### Calculated minimum direct gap, electron affinity and ionisation energy for sheets that contain chlorine

Below are minimum direct gap, electron affinity and ionisation energy of 6 sheets that contain chlorine. All values come from r2SCAN+D3(BJ) calculations run in VASP 6.6.1. The crystal structures had been relaxed with PBE+D3(BJ) before these calculations.

| crystal | form | minimum direct gap (eV) | electron affinity (eV) | ionisation energy (eV) |
|---|---|---|---|---|
| CdHgCl4 | 2 layers | 3.006 | 5.0 | 8.0 |
| LiBiCl4 | single layer | 3.590 | 4.4 | 7.8 |
| CdCl2 | 3 layers | 4.300 | 4.1 | 8.4 |
| ZnCdCl4 | 2 layers | 4.571 | 3.6 | 8.2 |
| Mg2ZnCl6 | 2 layers | 5.744 | 2.7 | 8.4 |
| MgCl2 | 4 layers | 6.585 | 1.9 | 8.4 |

Each crystal ranks by electron affinity exactly opposite to its rank by minimum direct gap.